Tantalum vacancies, maximum shift of a host atom, defect formation energy and outward shift of the neighbours

This table holds the calculated maximum shift of a host atom, defect formation energy and outward shift of the neighbours of 15 tantalum vacancies. The calculations were done in GPAW at the PBEsol level.

| crystal | crystal structure | defect | max. shift of a host atom (Å) | defect formation energy (eV) | mean outward shift of neighbours (Å) |
|---|---|---|---|---|---|
| TaNbC | P3m1 | Ta vacancy, cell of 26 atoms | 0.08 | 5.27 | 0.078 |
| TaNbP2 | Cm | Ta vacancy (site 3 of 3), cell of 35 atoms | 0.09 | 4.62 | -0.058 |
| Ta | bcc | Ta vacancy, cell of 31 atoms | 0.15 | 3.05 | -0.149 |
| TaNbO5 | Pmc2_1 | Ta vacancy, cell of 27 atoms | 0.55 | 18.56 | 0.102 |
| TiTaAl2 | Amm2 | Ta vacancy (site 3 of 3), cell of 23 atoms | 0.08 | 1.80 | -0.031 |
| TaSiC2 | R3m | Ta vacancy, cell of 27 atoms | 0.08 | 3.79 | 0.074 |
| ZrTa3C4 | Pm-3m | Ta vacancy, cell of 31 atoms | 0.09 | 5.21 | 0.065 |
| TaSi3C4 | P3m1 | Ta vacancy, cell of 31 atoms | 0.14 | 3.41 | 0.029 |
| Ta6GeSn | Pm-3 | Ta vacancy, cell of 31 atoms | 0.22 | 2.14 | 0.010 |
| ZrTaB4 | P6/mmm | Ta vacancy, cell of 23 atoms | 0.04 | 2.88 | -0.041 |
| TaSi4C5 | P3m1 | Ta vacancy, cell of 39 atoms | 0.29 | 3.62 | 0.077 |
| ZrTa2C3 | P2/m | Ta vacancy (site 1 of 3), cell of 23 atoms | 0.14 | 5.97 | 0.090 |
| TaNb3C4 | P-6m2 | Ta vacancy, cell of 31 atoms | 0.10 | 5.00 | 0.048 |
| HfTaC2 | R-3m | Ta vacancy, cell of 27 atoms | 0.10 | 6.68 | 0.091 |
| Ta5Ge3 | I4/mcm | Ta vacancy (4-fold site), cell of 31 atoms | 0.26 | 1.65 | -0.261 |

The outward shift of the neighbours is largest for the Ta vacancy in TaNbO5 (0.102 Å) and smallest for the Ta vacancy in Ta5Ge3 (-0.261 Å). In most cases, the crystal with the larger outward shift of the neighbours also has the higher defect formation energy. An exception: the Ta vacancy in TiTaAl2 has an outward shift of the neighbours of -0.031 Å and the Ta vacancy in Ta one of -0.149 Å, so the outward shift of the neighbours of the Ta vacancy in TiTaAl2 is larger. Even so, the defect formation energy of the Ta vacancy in TiTaAl2 (1.80 eV) is lower than that of the Ta vacancy in Ta (3.05 eV). The mean outward shift of the neighbours is 0.069 Å for the 8 crystals that contain carbon and -0.061 Å for all others. Each defect is neutral, and its energy assumes that atoms are exchanged with the pure elements.